For 9 crystals of space group R-3m that contain boron, Debye temperature, Poisson's ratio, density and Young's modulus were calculated with PBE using GPAW. The results are given below.

```
crystal  elastic Debye temperature (K)  Poisson's ratio  density (g/cm³)  Young's modulus (GPa)
LuY2B6                           709.0            0.141              6.5                  364.0
Zr2TaB6                          806.8            0.167              8.0                  521.7
Ti2MoB6                         1043.3            0.167              5.5                  547.3
Y2MgB6                           798.5            0.175              4.3                  305.7
ZrTa2B6                          717.4            0.197             10.0                  514.5
TaNb2B6                          772.7            0.213              8.6                  507.6
Ta2NbB6                          699.8            0.220             10.4                  503.5
TiMo2B6                          856.9            0.230              6.4                  453.7
NbMo2B6                          766.4            0.260              7.2                  419.7
```

The highest density in the table belongs to Ta2NbB6 (10.4 g/cm³), the lowest to Y2MgB6 (4.3 g/cm³). A higher density mostly goes with a lower Debye temperature in this table.

Compared with LuY2B6, TaNb2B6 has a higher density (8.6 g/cm³ against 6.5 g/cm³) but a higher Debye temperature (772.7 K against 709.0 K), contrary to the tendency. The density of LuY2B6 (6.5 g/cm³) is close to that of TiMo2B6 (6.4 g/cm³), while their Debye temperatures are 709.0 K and 856.9 K. Separating the 4 crystals that contain tantalum from the others gives mean densities of 9.2 g/cm³ and 6.0 g/cm³, respectively.